We calculate the volume per atom and Fermi velocity of 9 crystals that contain niobium with r2SCAN-L in VASP and collect the values in the table below.

| crystal | structure | volume per atom (Å³) | mean Fermi velocity (×10⁵ m/s) |
|---|---|---|---|
| TaNbCN | R3m | 11.12 | 7.6 |
| TaNbC2 | R-3m | 11.25 | 7.2 |
| NbW | Cmmm | 16.92 | 6.7 |
| TiNbC2 | R-3m | 10.74 | 6.1 |
| NbRh3 | Cu3Au type | 14.71 | 5.0 |
| NbN | NiAs type | 10.73 | 4.2 |
| NbPt | Pmma | 16.45 | 4.1 |
| NbRu | Cmmm | 15.94 | 4.0 |
| TaNbCN | Pmm2 | 11.24 | 3.6 |

Of all entries, TaNbCN (R3m) reaches the highest Fermi velocity (7.6 ×10⁵ m/s), while TaNbCN (Pmm2) stays at the lowest (3.6 ×10⁵ m/s). Sorting by the volume per atom leaves the Fermi velocity without any clear pattern. The mean Fermi velocity is 6.1 ×10⁵ m/s for the 4 crystals that contain carbon and 4.8 ×10⁵ m/s for all others. Compare TaNbC2 and TaNbCN (Pmm2): similar volumes per atom (11.25 Å³, 11.24 Å³), clearly different Fermi velocities (7.2 ×10⁵ m/s, 3.6 ×10⁵ m/s).